Crystals that contain hafnium: minimum direct gap and volume per atom

The table below lists the minimum direct gap and volume per atom of 8 crystals that contain hafnium, all calculated with LDA in VASP.

| crystal | minimum direct gap (eV) | volume per atom (Å³) |
|---|---|---|
| Y4ZrHfSi2O14 (Cm) | 4.592 | 14.0 |
| ZrHfPb2O6 (P4/mmm) | 2.355 | 13.7 |
| SrHf2PbO6 (Amm2) | 3.736 | 13.6 |
| HfTiSn2O6 (Fm-3m) | 1.719 | 12.5 |
| HfTiO4 (I4_1/a) | 3.334 | 10.2 |
| HfAl2PbO6 (R32) | 3.093 | 10.1 |
| HfTiO4 (P-4m2) | 2.400 | 10.0 |
| HfSi3O8 (C2/m) | 3.345 | 8.7 |

Comparing minimum direct gap with volume per atom, we find no clear relation between the two in this table. If we sort by volume per atom, Y4ZrHfSi2O14 comes out on top with 14.0 Å³ and HfSi3O8 ends up last with 8.7 Å³.